## Results for crystals of four elements, elastic constant C13, maximum zone-centre phonon frequency without LO shift and Debye temperature

The table below lists the elastic constant C13, maximum zone-centre phonon frequency without LO shift and Debye temperature of 12 crystals of four elements, all calculated with MACE-MPA-0 in MACE.

```
crystal              C13 (GPa)  max. phonon at Γ, no LO shift (cm⁻¹)  elastic Debye temperature (K)
CdHgTeSe (I-4m2)         31.24                                 147.7                          148.6
Mg2ZnBeTe4 (R3m)         28.60                                 478.5                          216.0
Al3In2Sb2As3 (R3m)       33.33                                 334.4                          242.1
MnFeBi2O6 (R-3)          56.31                                 528.2                          336.8
TiTaWN3 (P-6)           208.12                                 572.7                          359.2
Ba2TaOsO6 (P4/mmm)      123.34                                 587.1                          381.8
CaMgHf2P4 (P4/mmm)       35.60                                 386.4                          389.2
Ba3Nb2SnO9 (P4/mmm)      72.40                                 523.3                          456.2
CaAl2PbO6 (P4/mmm)       91.07                                 603.6                          477.4
HfCrAlN3 (I4mm)         166.71                                 603.1                          567.9
VCr2WN4 (P3m1)          171.34                                 551.1                          574.4
HfNbCN (P4/mmm)         151.26                                 493.5                          577.3
```

Of all the entries, CaAl2PbO6 shows the highest maximum zone-centre phonon frequency without LO shift (603.6 cm⁻¹) and CdHgTeSe the lowest (147.7 cm⁻¹). Crystals with a higher elastic constant C13 tend to have a higher maximum zone-centre phonon frequency without LO shift as well, though the trend is not strict. The trend breaks for VCr2WN4 relative to CaAl2PbO6, where a higher elastic constant C13 (171.34 GPa rather than 91.07 GPa) comes with a maximum zone-centre phonon frequency without LO shift that is lower, namely 551.1 cm⁻¹ rather than 603.6 cm⁻¹.